### On the densities of states near the Fermi level of crystals that contain bismuth

The table lists densities of states near the Fermi level for 12 crystals that contain bismuth, calculated with revPBE in FLEUR. Prior to these runs, each structure was relaxed with PBE. The mean atomic mass is taken from the formula rather than computed.

| crystal | structure | DOS within 0.2 eV of the Fermi level (states/eV per atom) | mean atomic mass (u) |
|---|---|---|---|
| PbBi3 | Cm | 0.66 | 208.53 |
| LuPtBi | half-Heusler | 0.09 | 193.01 |
| ErPtBi | half-Heusler | 5.90 | 190.44 |
| DyPtBi | half-Heusler | 5.34 | 188.85 |
| AgBi2 | R-3m | 0.48 | 175.28 |
| In2Au3SnBi3 | P3m1 | 0.43 | 174.02 |
| LaBi | rock salt | 0.14 | 173.94 |
| Zr3W3Bi2 | R32 | 0.49 | 155.39 |
| Sc2TlBi3 | P-6m2 | 0.68 | 153.54 |
| NbBiTe2 | P-3m1 | 0.94 | 139.27 |
| Sc2AlBi3 | P-6m2 | 0.38 | 123.97 |
| Cu2BiSb | P-6m2 | 0.42 | 114.46 |

The density of states near the Fermi level spans from 0.09 states/eV per atom for LuPtBi to 5.90 states/eV per atom for ErPtBi. No clear link between the mean atomic mass and the density of states near the Fermi level appears here.